For 7 crystals that contain copper, the Fermi velocity and density of states near the Fermi level were calculated with PBE using SIESTA, and the results are collected in the table below. The crystal structures were relaxed beforehand with PBEsol. The mean atomic mass in the table is not a calculated result but follows directly from the chemical formula.

| crystal | structure | mean Fermi velocity (×10⁵ m/s) | mean atomic mass (u) | DOS within 0.2 eV of the Fermi level (states/eV per atom) |
|---|---|---|---|---|
| AlCuPt | P3m1 | 7.1 | 95 | 0.435 |
| CuRuMo2 | P4mm | 2.6 | 89 | 1.010 |
| ZrTaCu | I4mm | 3.3 | 112 | 0.927 |
| CoNi2Cu | P2/m | 2.4 | 60 | 1.284 |
| TiAlCuAg | P4mm | 3.7 | 62 | 0.684 |
| HfTiCuRu | P4mm | 3.0 | 98 | 0.832 |
| TiTaCu2 | Pmmm | 4.0 | 89 | 0.940 |

- The density of states near the Fermi level and the Fermi velocity broadly move in opposite directions: crystals with a higher density of states near the Fermi level mostly show a lower Fermi velocity.
- TiTaCu2 and HfTiCuRu go against this tendency. TiTaCu2 has the higher density of states near the Fermi level (0.940 states/eV per atom against 0.832 states/eV per atom), yet its Fermi velocity is higher (4.0 ×10⁵ m/s against 3.0 ×10⁵ m/s).
- At 7.1 ×10⁵ m/s, the Fermi velocity of AlCuPt is the highest in the set. At the other end, CoNi2Cu has a Fermi velocity of 2.4 ×10⁵ m/s.